Crystals that contain oxygen: computed density, volume per atom and maximum zone-centre phonon frequency without LO shift

I calculated the density, volume per atom and maximum zone-centre phonon frequency without LO shift of 15 crystals that contain oxygen with rigid-ion Morse in LAMMPS. The results are in the table.

```
crystal      structure  density (g/cm³)  volume per atom (Å³)  max. phonon at Γ, no LO shift (cm⁻¹)
GeSn3O8            R-3            7.314                10.533                                   815
Zr3GeO8          P-43m            5.992                10.953                                   901
Ba7CaZr8O24      Pm-3m            5.982                14.680                                   943
MgZnGe2O6           R3            5.593                 9.826                                   865
ZnCoO2              Cm            5.500                11.799                                   648
CaSn2O5           C2/c            5.216                14.226                                   833
ZrGeO4            P2/c            5.167                12.204                                   976
SiGeO4          Pmn2_1            5.141                 8.868                                  1003
CaZn5O6           P31m            5.116                12.522                                   689
Si3SnO8           Immm            4.951                 9.250                                  1051
ScAlCu2O4        P-3m1            4.818                11.332                                   918
BaZrAl2O6       P2_1/c            4.735                13.275                                   942
ZnSnO3            Amm2            4.649                16.578                                   813
Mg2ZrTiO6           R3            4.193                11.236                                   794
Ca3Zr2O7        I4/mmm            4.003                14.336                                   948
```

The maximum zone-centre phonon frequency without LO shift is highest for Si3SnO8 (1051 cm⁻¹) and lowest for ZnCoO2 (648 cm⁻¹). Sorting by volume per atom does not sort the maximum zone-centre phonon frequency without LO shift in any recognizable way. Split the table by whether the crystals contain zinc: the 4 that do average 754 cm⁻¹ in maximum zone-centre phonon frequency without LO shift, the others 920 cm⁻¹.